## Crystals that contain germanium and their density and volume per atom

For 15 crystals that contain germanium, the density and volume per atom were calculated with SevenNet-0. The program used was SevenNet. The table below shows the results.

| crystal | density (g/cm³) | volume per atom (Å³) |
|---|---|---|
| Si3GeO8 (C2/m) | 4.68 | 8.43 |
| SiGe2SnO8 (Pmmm) | 5.77 | 10.07 |
| Si2GeN4 (I-42d) | 4.24 | 10.33 |
| CoNiSiGe (Pmm2) | 7.40 | 12.26 |
| Si4GeC3 (Amm2) | 3.61 | 12.69 |
| Ni2SiGe (Pmc2_1) | 7.01 | 12.92 |
| ZrCo6Ge6 (P6/mmm) | 8.44 | 13.33 |
| TiNiSiGe (Pmn2_1) | 6.08 | 14.15 |
| Si4GeSnO12 (C2) | 3.19 | 14.31 |
| FeGe2 (I4/mcm) | 7.70 | 14.45 |
| CoPd3Si2Ge2 (Pm) | 8.01 | 15.02 |
| Pd2Pt2Si3Ge (Pm) | 10.07 | 15.67 |
| TiGeN2O (Cc) | 3.45 | 15.83 |
| SiGe2SnO8 (P1) | 3.24 | 17.95 |
| CdGeAsN (P3m1) | 5.76 | 19.73 |

Knowing the volume per atom of a crystal in this table does not tell us much about its density. The density of a crystal follows from two numbers: the mean atomic mass and the volume per atom. Their ratio, in u per Å³, times 1.6605 is the density in g/cm³. Pd2Pt2Si3Ge and TiGeN2O have nearly the same volume per atom (15.67 Å³ and 15.83 Å³), but clearly different densities (10.07 g/cm³ and 3.45 g/cm³).

These calculations say nothing about whether every crystal listed can actually be made. Some are known only from calculations.